Computed maximum zone-centre phonon frequency without LO shift and Young's modulus, crystals of four elements

The table lists the maximum zone-centre phonon frequency without LO shift and Young's modulus of 9 crystals of four elements, calculated with N12 in VASP 6.6.1.

```
crystal     structure  max. phonon at Γ, no LO shift (cm⁻¹)  Young's modulus (GPa)
AlCd2AuSe4      I-42m                                338.87                  45.75
LiAlCd2Se4      I-42m                                353.61                  46.37
LiIn3P2Te2      P-4m2                                355.34                  46.38
Sr2ZnBiP       P2_1/m                                368.06                  46.88
AlCd2AgSe4      I-42m                                343.44                  48.15
AlAgSiS4          I-4                                531.87                  52.94
In3AgP2Te2      P-4m2                                306.92                  56.69
In3AuP2Te2      P-4m2                                303.39                  59.98
Mg2ZnCdO4        R-3m                                609.74                 204.40
```

The highest Young's modulus belongs to Mg2ZnCdO4, at 204.40 GPa, and the lowest Young's modulus to AlCd2AuSe4, at 45.75 GPa. In this table, maximum zone-centre phonon frequency without LO shift and Young's modulus show no clear relation.